## Effective hole mass, effective electron mass and volume per atom across crystals that contain nitrogen

We report effective hole mass, effective electron mass and volume per atom of 10 crystals that contain nitrogen, all computed with r2SCAN using VASP.

| crystal | hole mass (mₑ) | electron mass (mₑ) | volume per atom (Å³) |
|---|---|---|---|
| ZnPCN (Fdd2) | 1.5 | 0.650 | 18.0 |
| Si3Ge2CN8 (Pm) | 1.2 | 0.495 | 10.3 |
| Al3Ga5N8 (P3m1) | 0.8 | 0.232 | 11.0 |
| AlB5N6 (R3) | 0.7 | 0.449 | 6.6 |
| Y3Al4N7 (C2/m) | 0.6 | 0.386 | 11.4 |
| ScInN2 (C2/m) | 0.6 | 0.479 | 12.1 |
| Al2GaIn3N6 (P3m1) | 0.5 | 0.137 | 13.1 |
| Y2ScInN4 (R3m) | 0.4 | 0.404 | 13.3 |
| Y3Sc2AlN6 (P2/m) | 0.4 | 0.279 | 12.6 |
| ZnSnN2 (P2_1/c) | 0.2 | 0.072 | 14.2 |

The effective electron mass ranges from 0.072 mₑ for ZnSnN2 to 0.650 mₑ for ZnPCN. Effective hole mass and effective electron mass tend to increase together across the table. Al3Ga5N8 and Y2ScInN4 run against this trend. The effective hole mass of Al3Ga5N8 is larger (0.8 mₑ against 0.4 mₑ), but its effective electron mass is smaller (0.232 mₑ against 0.404 mₑ).

Such calculations do not show whether all of these crystals can be made, and some exist only on paper.